Elastic constant C33, elastic constant C44 and formation energy of crystals of space group P4/mmm that contain oxygen

This table holds elastic constant C33, elastic constant C44 and formation energy for 12 crystals of space group P4/mmm that contain oxygen, all calculated in SevenNet at the SevenNet-l3i5 level.

\begin{tabular}{lrrr}
\hline
crystal & C33 (GPa) & C44 (GPa) & formation energy (eV/atom) \\
\hline
RbLaHf2O6 & 344.8 & 74.2 & -3.2686 \\
TaNbO4F2 & 331.3 & 30.6 & -2.7642 \\
LaScAl2O6 & 328.3 & 90.5 & -3.0663 \\
KLaZr2O6 & 315.6 & 61.0 & -3.1331 \\
NaTi2BiO6 & 307.8 & 68.1 & -2.3816 \\
Ca2ZrSnO6 & 303.4 & 64.1 & -2.5804 \\
BaCaSn2O6 & 272.6 & 68.0 & -2.1233 \\
TiSiPb2O6 & 261.2 & 115.5 & -2.0675 \\
Sr2NbGaO6 & 223.0 & 79.3 & -2.6090 \\
Ba2RuPbO6 & 185.1 & 56.8 & -1.6694 \\
NaInO & 154.9 & 26.7 & -0.8935 \\
YCd4BiO4 & 82.5 & 13.9 & -1.2197 \\
\hline
\end{tabular}

Crystals with a higher formation energy mostly have a lower elastic constant C33. The tendency does not hold for TaNbO4F2 and KLaZr2O6. Despite a higher formation energy (-2.7642 eV/atom against -3.1331 eV/atom), TaNbO4F2 has a higher elastic constant C33, 331.3 GPa against 315.6 GPa. Likewise, NaTi2BiO6 does not follow the tendency when set against Sr2NbGaO6. Its formation energy is higher (-2.3816 eV/atom compared with -2.6090 eV/atom), and still its elastic constant C33 is higher (307.8 GPa compared with 223.0 GPa). NaInO has the highest formation energy, -0.8935 eV/atom. RbLaHf2O6 has the lowest, -3.2686 eV/atom.